Calculated elastic constant C11 and mean nearest-neighbour distance across crystals of three elements

This table gathers 13 crystals of three elements and gives the elastic constant C11 and mean nearest-neighbour distance of each, as Stillinger-Weber predicts them in LAMMPS 22 Jul 2025.

| crystal | structure | C11 (GPa) | mean nearest-neighbour distance (Å) |
|---|---|---|---|
| Zn4TeSe3 | P3m1 | 139.9 | 2.48 |
| Zn5HgTe6 | P3m1 | 78.2 | 2.65 |
| Cd3HgS4 | P-43m | 103.2 | 2.53 |
| Zn2HgTe3 | P3m1 | 79.5 | 2.66 |
| ZnCd2Te3 | I-4m2 | 78.6 | 2.73 |
| Zn4CdS5 | I-4m2 | 120.8 | 2.37 |
| ZnHgS2 | P6_3mc | 130.4 | 2.39 |
| Zn3CdSe4 | P-4m2 | 111.1 | 2.48 |
| Cd4HgTe5 | R3m | 69.8 | 2.80 |
| Zn8TeSe7 | R3m | 129.1 | 2.46 |
| Cd3Se2S | I-4m2 | 104.1 | 2.58 |
| Hg6TeS5 | P31m | 94.6 | 2.56 |
| ZnCd2S3 | I-4m2 | 131.2 | 2.44 |

Where the elastic constant C11 is higher, the mean nearest-neighbour distance tends to be smaller. The trend does not hold for Zn4TeSe3 and Zn4CdS5. The elastic constant C11 of Zn4TeSe3 (139.9 GPa) exceeds that of Zn4CdS5 (120.8 GPa), while the mean nearest-neighbour distance of Zn4TeSe3 (2.48 Å) is larger than the 2.37 Å of Zn4CdS5. The highest elastic constant C11 belongs to Zn4TeSe3 (139.9 GPa) and the lowest to Cd4HgTe5 (69.8 GPa).